Point defects in crystals that contain phosphorus and their calculated distance to the site's neighbours and change in volume per atom

The table below lists the distance to the site's neighbours and change in volume per atom of 9 point defects in crystals that contain phosphorus, all calculated with MACE-MPA-0 in MACE.

| crystal | crystal structure | defect | mean distance to neighbours (Å) | change in volume (%) |
|---|---|---|---|---|
| GaBP2 | R3m | Pb-doped, cell of 28 atoms | 2.5402 | 2.65 |
| InP3 | R-3m | 8.33% As | 2.3535 | 1.56 |
| Mg2ZnSi2GeP6 | Cm | 16.7% S | 2.4134 | 1.21 |
| AlGaSbP | R3m | Sn-doped, cell of 28 atoms | 2.7622 | 1.21 |
| TaNbP2 | Cm | Zr-doped, cell of 36 atoms | 2.5654 | 0.94 |
| Al7Sb3As2P2 | R3m | 16.7% Si | 2.5019 | 0.91 |
| Al2GaBP3N | Amm2 | O-doped, cell of 32 atoms | 2.0742 | 0.65 |
| Ga2In2As3P | R3m | Se-doped, cell of 32 atoms | 2.6865 | 0.06 |
| PtP2 | Pa-3 | Co-doped, cell of 24 atoms | 2.2896 | -1.94 |

The distance to the site's neighbours ranges from 2.0742 Å for O-doped Al2GaBP3N to 2.7622 Å for Sn-doped AlGaSbP. For these crystals, the distance to the site's neighbours and the change in volume per atom appear to be unrelated.